## Densities of states near the Fermi level for a set of crystals that contain gold

Below are 13 crystals that contain gold. Their densities of states near the Fermi level come from PBEsol calculations run in FLEUR MaX-R8.1. The mean atomic mass is not a calculated result. It follows directly from the formula.

```
crystal       structure  mean atomic mass (u)  DOS within 0.2 eV of the Fermi level (states/eV per atom)
In2AuSn2         I4/mmm                   133                                                       0.42
AgAuSn           I4/mmm                   141                                                       0.35
In3AuSn              Cm                   132                                                       0.41
Au2Ge          P6_3/mmc                   156                                                       0.29
Na2AuSn           F-43m                    90                                                       0.35
Zn4Al5Au             Cm                    59                                                       0.33
In2Au3            P-3m1                   164                                                       0.27
Au3Pd2Si3Bi2       P2/m                   131                                                       0.32
Li3Au             Fm-3m                    54                                                       0.33
LaYAu2Bi4          P4mm                   182                                                       0.41
Li4Au              R-3m                    45                                                       0.39
BaAuP          P6_3/mmc                   122                                                       0.15
BaAu5            P6/mmm                   187                                                       0.43
```

Sorted by mean atomic mass, the crystals show no clear pattern in their densities of states near the Fermi level. Of the crystals in the table, BaAu5 has the highest density of states near the Fermi level, 0.43 states/eV per atom, and BaAuP the lowest, 0.15 states/eV per atom.